The table lists the density of states near the Fermi level and work function of 8 films with (100) faces, calculated with optB88-vdW in VASP. The crystal structures were relaxed beforehand with PBEsol, a different method from the one used for these values.

| crystal | crystal structure | film | DOS within 0.2 eV of the Fermi level (states/eV per atom) | work function (eV) |
|---|---|---|---|---|
| CoAg2Sn(100) | P4/nmm | 4.1 Å | 1.1 | 4.52 |
| NbAl3(100) | I4/mmm | 3.8 Å | 1.0 | 4.32 |
| HfTiSi2(100) | Pmn2_1 | 3.7 Å | 0.8 | 4.35 |
| TiSi2(100) | Fddd | 3.6 Å | 0.7 | 4.10 |
| PtIrSiGe(100) | Pmn2_1 | 7.2 Å | 0.5 | 5.05 |
| LaSbTe(100) | P4/nmm | 10.9 Å | 0.4 | 4.56 |
| InHg2(100) | I4/mmm | 9.2 Å | 0.4 | 4.36 |
| Ta2NbC3(100) | C2/m | 20.0 Å | 0.3 | 3.92 |

In this table, no clear link between the density of states near the Fermi level and the work function can be seen. For the density of states near the Fermi level, the extremes are CoAg2Sn(100) at 1.1 states/eV per atom and Ta2NbC3(100) at 0.3 states/eV per atom.